# Densities of states near the Fermi level computed for crystals of space group I4/mcm

The table lists the densities of states near the Fermi level of 15 crystals of space group I4/mcm, as calculated with PBEsol in FLEUR. Prior to these calculations, the structures had been relaxed with r2SCAN. Mean atomic masses are taken from the chemical formula and are not results of the calculations.

| crystal | DOS within 0.2 eV of the Fermi level (states/eV per atom) | mean atomic mass (u) |
|---|---|---|
| Ti2Rh | 1.612 | 66 |
| Zr2Ni | 1.065 | 80 |
| Al2Cu | 0.339 | 39 |
| CsAgF3 | 0.226 | 60 |
| CuAgI2 | 0.555 | 106 |
| Mn2P | 1.172 | 47 |
| In2Cu | 0.374 | 98 |
| SrRuO3 | 0.519 | 47 |
| WP2 | 0.561 | 82 |
| W2B | 0.583 | 126 |
| Hf2Ni | 1.035 | 139 |
| Zr2Fe | 1.003 | 79 |
| RhPb2 | 0.550 | 172 |
| WBi2 | 0.678 | 201 |
| Ti2Ni | 1.560 | 51 |

Ti2Rh has the highest density of states near the Fermi level of the table, 1.612 states/eV per atom, and CsAgF3 the lowest, 0.226 states/eV per atom. The density of states near the Fermi level and the mean atomic mass do not appear to be related in any clear way here. In the series Ti2Ni 1.560 states/eV per atom, Zr2Ni 1.065 states/eV per atom, Hf2Ni 1.035 states/eV per atom, one element moves down its group at each step, and the density of states near the Fermi level falls each time. Crystals that contain nickel, 3 in number, have a mean density of states near the Fermi level of 1.220 states/eV per atom. For the others the mean is 0.681 states/eV per atom.